The band gap, mean nearest-neighbour distance and density shown here for 14 crystals of space group I4/mcm were obtained by calculation, with PBEsol as the method and ABINIT 10.8.3 as the program. The mean atomic mass in the table is taken from the formula rather than from the calculations.

```
crystal,band gap (eV),mean nearest-neighbour distance (Å),density (g/cm³),mean atomic mass (u)
Ta2Be,0.000,2.5093,14.188,124
Ta2Si,0.000,2.5869,13.638,130
AlInO3,0.843,1.9372,6.370,38
Ti5SiB2,0.000,2.2660,4.572,36
Ta2Co,0.000,2.5458,15.437,140
Mo5SiB2,0.000,2.2942,8.848,66
SrTiO3,1.992,2.0829,5.195,37
KInTe2,0.902,3.0283,5.103,102
InTlTe2,0.147,3.0104,7.565,144
LuAlO3,3.950,1.9433,8.513,50
KAgF4,1.807,2.0469,3.701,37
V5SiB2,0.000,2.1705,5.761,38
KBrF4,3.204,2.0535,3.041,32
SrHfO3,4.152,2.1680,7.788,63
```

No crystal in the table exceeds KInTe2 in mean nearest-neighbour distance, which reaches 3.0283 Å there, and none falls below AlInO3, at 1.9372 Å. There is a tendency here: where the mean nearest-neighbour distance is larger, the mean atomic mass is mostly higher as well. One exception is Ti5SiB2 compared with LuAlO3. Although the mean nearest-neighbour distance of Ti5SiB2 is larger, at 2.2660 Å against 1.9433 Å, its mean atomic mass of 36 u is lower than the 50 u of LuAlO3. KInTe2 and Ta2Co also fail to follow the pattern. The values 3.0283 Å and 2.5458 Å give KInTe2 the larger mean nearest-neighbour distance, but KInTe2 reaches a mean atomic mass of 102 u, which is lower than the 140 u of Ta2Co. The band gaps here come from PBEsol, which usually gives values smaller than measurement.